**Density of states near the Fermi level, volume per atom and density of crystals that contain hafnium**

These 13 crystals that contain hafnium are listed with their density of states near the Fermi level, volume per atom and density, which we calculated with r2SCAN in VASP.

```
crystal            DOS within 0.2 eV of the Fermi level (states/eV per atom)  volume per atom (Å³)  density (g/cm³)
HfNbO4 (R-3m)                                                           0.98                 10.46              8.9
Hf2Ir (I4/mcm)                                                          0.81                 19.75             15.4
HfTiIr6 (Fm-3m)                                                         0.71                 14.85             19.3
HfV2NiSi4 (Pm)                                                          0.57                 13.69              6.8
HfTa2SiC2 (P-3m1)                                                       0.56                 13.48             12.2
HfSnSe4 (P4/mmm)                                                        0.55                 24.69              6.9
HfTa3Si2Ge2 (Pm)                                                        0.50                 16.24             11.8
Hf3TiN4 (Cmmm)                                                          0.35                 11.07             12.0
ZrHf2RuN4 (Pmmm)                                                        0.34                 11.28             11.1
HfTaPd2Si4 (Pm)                                                         0.29                 15.87              9.0
HfWN (P31m)                                                             0.28                 13.44             15.5
Hf4CN3 (C2/m)                                                           0.25                 11.73             13.6
HfWSi2Ge2 (C2)                                                          0.19                 15.66             10.0
```

HfNbO4 has the highest density of states near the Fermi level in the table, 0.98 states/eV per atom, while HfWSi2Ge2 has the lowest, 0.19 states/eV per atom. Sorting by volume per atom does not put the density of states near the Fermi level in any recognisable order. The 4 crystals that contain nitrogen have a mean density of states near the Fermi level of 0.30 states/eV per atom. For the others it is 0.57 states/eV per atom.